**Calculated densities of states near the Fermi level for crystals that contain vanadium**

This table holds densities of states near the Fermi level for 9 crystals that contain vanadium. The values come from PBEsol calculations in VASP. Structure relaxation was done separately, with PBE. No calculation enters the mean atomic mass, which follows from the formula.

| crystal | DOS within 0.2 eV of the Fermi level (states/eV per atom) | mean atomic mass (u) |
|---|---|---|
| VMoO5 (I4mm) | 0.30 | 32.41 |
| TaNb2V2N5 (R3m) | 0.64 | 53.87 |
| VMo3P4 (Pmm2) | 0.55 | 57.84 |
| Nb3VN4 (P-6m2) | 0.15 | 48.21 |
| Ti2TaVSi4 (Pmmm) | 0.55 | 55.00 |
| ScTaV4 (F-43m) | 2.29 | 71.61 |
| NbVN2 (Pmm2) | 0.14 | 42.97 |
| VNiPt (Imm2) | 0.84 | 101.57 |
| VCo3N (Pm-3m) | 1.15 | 48.35 |

The density of states near the Fermi level ranges from 0.14 states/eV per atom for NbVN2 to 2.29 states/eV per atom for ScTaV4. Crystals with a higher density of states near the Fermi level mostly have a higher mean atomic mass. VCo3N runs against this: its density of states near the Fermi level is higher than that of VMo3P4 (1.15 states/eV per atom against 0.55 states/eV per atom), but its mean atomic mass is lower (48.35 u against 57.84 u). The density of states near the Fermi level averages 1.16 states/eV per atom over the 3 crystals that contain tantalum and 0.52 states/eV per atom over all others.